# Computed outward shift of the neighbours, defect formation energy and maximum shift of a host atom for a set of antimony vacancies

For 9 antimony vacancies, the outward shift of the neighbours, defect formation energy and maximum shift of a host atom were calculated with r2SCAN using VASP. The results are given in the table below.

| crystal | crystal structure | defect | mean outward shift of neighbours (Å) | defect formation energy (eV) | max. shift of a host atom (Å) |
|---|---|---|---|---|---|
| MnNiSb | half-Heusler | Sb vacancy, cell of 23 atoms | 0.063 | 4.095 | 0.1 |
| FeNiSb | R3m | Sb vacancy, cell of 23 atoms | 0.022 | 3.592 | 0.1 |
| GeSb2Te4 | – | Sb vacancy (site 1 of 2), sheet, cell of 27 atoms | -0.057 | 0.882 | 0.5 |
| GaSb | I-4m2 | Sb vacancy, cell of 31 atoms | -0.065 | 1.193 | 0.2 |
| Y3Au3Sb4 | I-43d | Sb vacancy, cell of 39 atoms | -0.083 | 2.651 | 0.1 |
| Zr4GeSb7 | Pm | Sb vacancy (site 7 of 7), cell of 23 atoms | -0.084 | 1.088 | 0.3 |
| Al5InSb6 | Pm | Sb vacancy (site 5 of 6), cell of 23 atoms | -0.174 | 3.866 | 0.7 |
| AlGaIn2SbAs3 | Pm | Sb vacancy, cell of 31 atoms | -0.214 | 1.956 | 0.6 |
| Ga2SbAs | P-4m2 | Sb vacancy, cell of 31 atoms | -0.482 | 2.721 | 0.7 |

A tendency was seen for the outward shift of the neighbours to be smaller in crystals with a larger maximum shift of a host atom. An exception was the Sb vacancy in GeSb2Te4, whose maximum shift of a host atom of 0.5 Å exceeded the 0.1 Å of the Sb vacancy in Y3Au3Sb4, while its outward shift of the neighbours of -0.057 Å was larger than the -0.083 Å of the Sb vacancy in Y3Au3Sb4.